A table of defect formation energy and density of states near the Fermi level for point defects in crystals that contain aluminium

In this example we look at 13 point defects in crystals that contain aluminium. For each of them the table gives the defect formation energy and density of states near the Fermi level, all calculated with r2SCAN using GPAW 26.7.0.

```json
[
  {"crystal": "Al3InC3", "crystal structure": "P-6m2", "defect": "C vacancy (4-fold site), cell of 27 atoms", "defect formation energy (eV)": -0.97, "DOS within 0.4 eV of the Fermi level (states/eV per atom)": 0.164},
  {"crystal": "LiAlSi", "crystal structure": "P4/nmm", "defect": "Si-on-Al antisite, cell of 24 atoms", "defect formation energy (eV)": 0.85, "DOS within 0.4 eV of the Fermi level (states/eV per atom)": 0.136},
  {"crystal": "AlPt", "crystal structure": "P2_13", "defect": "Pt vacancy, cell of 31 atoms", "defect formation energy (eV)": -0.03, "DOS within 0.4 eV of the Fermi level (states/eV per atom)": 0.234},
  {"crystal": "TiV3Al2C2", "crystal structure": "P3m1", "defect": "Al-on-V antisite (site 1 of 3), cell of 32 atoms", "defect formation energy (eV)": 1.68, "DOS within 0.4 eV of the Fermi level (states/eV per atom)": 0.472},
  {"crystal": "HfNb3Al2C2", "crystal structure": "P3m1", "defect": "Al vacancy (next to 6 Al and 6 Nb), cell of 31 atoms", "defect formation energy (eV)": 3.11, "DOS within 0.4 eV of the Fermi level (states/eV per atom)": 0.372},
  {"crystal": "MgAlB4", "crystal structure": "Immm", "defect": "Mg vacancy, cell of 23 atoms", "defect formation energy (eV)": 2.08, "DOS within 0.4 eV of the Fermi level (states/eV per atom)": 0.187},
  {"crystal": "SrAl4", "crystal structure": "I4/mmm", "defect": "Al vacancy (5-fold site), cell of 24 atoms", "defect formation energy (eV)": 0.76, "DOS within 0.4 eV of the Fermi level (states/eV per atom)": 0.292},
  {"crystal": "HfAl", "crystal structure": "P4/mmm", "defect": "Al vacancy, cell of 31 atoms", "defect formation energy (eV)": 2.73, "DOS within 0.4 eV of the Fermi level (states/eV per atom)": 0.668},
  {"crystal": "Ti3AlN4", "crystal structure": "P-43m", "defect": "Ti-on-Al antisite, cell of 32 atoms", "defect formation energy (eV)": -1.60, "DOS within 0.4 eV of the Fermi level (states/eV per atom)": 0.445},
  {"crystal": "TaNb2Al9", "crystal structure": "Immm", "defect": "Nb vacancy, cell of 35 atoms", "defect formation energy (eV)": 2.81, "DOS within 0.4 eV of the Fermi level (states/eV per atom)": 0.200},
  {"crystal": "Al4CuIr", "crystal structure": "I422", "defect": "Cu vacancy, cell of 23 atoms", "defect formation energy (eV)": 1.04, "DOS within 0.4 eV of the Fermi level (states/eV per atom)": 0.382},
  {"crystal": "AlPt3", "crystal structure": "I4/mcm", "defect": "Al vacancy, cell of 31 atoms", "defect formation energy (eV)": 0.89, "DOS within 0.4 eV of the Fermi level (states/eV per atom)": 0.590},
  {"crystal": "Al6Cu3Pt", "crystal structure": "P3m1", "defect": "Al-on-Cu antisite (site 2 of 3), cell of 30 atoms", "defect formation energy (eV)": 1.54, "DOS within 0.4 eV of the Fermi level (states/eV per atom)": 0.247}
]
```

Knowing the defect formation energy of a crystal in this table does not tell us much about its density of states near the Fermi level, since the two show no clear relation here. If we sort the table by density of states near the Fermi level, the Al vacancy in HfAl comes out on top with 0.668 states/eV per atom, and the Si-on-Al antisite in LiAlSi sits at the bottom with 0.136 states/eV per atom.

We treat every defect as neutral, and the energies assume that atoms are exchanged with the pure elements.